The table below gives the elastic constant C12 and volume per atom of 11 crystals that contain sulfur, as calculated with PBE+D3(BJ) in GPAW.

| crystal | structure | C12 (GPa) | volume per atom (Å³) |
|---|---|---|---|
| ZrHf2Se5S | P3m1 | 24.08 | 23.84 |
| In2SeS | P3m1 | 24.61 | 27.64 |
| Hf2Se3S | P3m1 | 24.70 | 23.61 |
| ZrHfSe2S2 | P3m1 | 25.44 | 22.97 |
| Ga3InSe2S2 | P3m1 | 25.70 | 24.28 |
| Al2SeS | P3m1 | 27.56 | 23.00 |
| Sb2S3 | R-3m | 28.02 | 23.52 |
| SnS2 | Fd-3m | 29.88 | 23.02 |
| SnS2 | CdI2 type | 33.11 | 22.43 |
| TiS2 | Fd-3m | 39.92 | 18.46 |
| Pt2SnS6 | P-31m | 44.97 | 20.13 |

The elastic constant C12 ranges from 24.08 GPa for ZrHf2Se5S to 44.97 GPa for Pt2SnS6. The volume per atom and the elastic constant C12 broadly run in opposite directions: the crystals with a larger volume per atom mostly have a lower elastic constant C12.

This does not hold for Sb2S3 and ZrHfSe2S2. The volume per atom of Sb2S3 is larger (23.52 Å³ against 22.97 Å³), but its elastic constant C12 is higher, at 28.02 GPa against 25.44 GPa. For the 6 crystals that contain selenium, the mean elastic constant C12 is 25.35 GPa. For the remaining ones, it is 35.18 GPa.